**Computed change in volume per atom and distance to the site's neighbours of phosphorus-doped crystals**

The change in volume per atom and distance to the site's neighbours of 17 phosphorus-doped crystals were calculated with PET-OMat-S in UPET and are gathered in the table that follows.

```
crystal     crystal structure                                                               defect  change in volume (%)  mean distance to neighbours (Å)
Si4Ge2SnC3               P3m1                                            P-doped, cell of 30 atoms                   4.4                             2.24
Ba2ZrSnO6              P4/mmm                                            P-doped, cell of 40 atoms                   3.9                             2.42
Ga3InN4                  P3m1                                            P-doped, cell of 32 atoms                   3.8                             2.31
W2MoC3                  P-6m2                                            P-doped, cell of 24 atoms                   3.4                             2.33
TiAl2Mo3C2               P3m1                                            P-doped, cell of 32 atoms                   3.0                             2.28
HfTiSiC                Pmc2_1                                            P-doped, cell of 32 atoms                   2.2                             2.31
K2S              antifluorite                                            P-doped, cell of 24 atoms                   1.6                             3.30
ZnO                  wurtzite                                            P-doped, cell of 48 atoms                   0.9                             2.03
ZrHfGe2S2                P4mm                                            P-doped, cell of 24 atoms                   0.2                             2.69
Cd6Te2SeS3               P31m                                            P-doped, cell of 36 atoms                   0.2                             2.53
SiGe                     P3m1                                            P-doped, cell of 32 atoms                  -0.3                             2.42
Si5Sn3                    R3m  P-doped, +1.6% biaxial strain in the (0001) plane, cell of 32 atoms                  -0.5                             2.47
Si5GeC4                  Imm2                                            P-doped, cell of 30 atoms                  -0.5                             1.84
Al3Ga4As7                 R3m                                            P-doped, cell of 42 atoms                  -0.6                             2.41
Mg2Si            antifluorite                                            P-doped, cell of 24 atoms                  -0.7                             2.79
GeSnTeS                   R3m                                            P-doped, cell of 28 atoms                  -3.0                             2.50
AgSbO3                  Fd-3m                                            P-doped, cell of 40 atoms                  -4.2                             1.75
```

Across these crystals, knowing the distance to the site's neighbours says little about the change in volume per atom.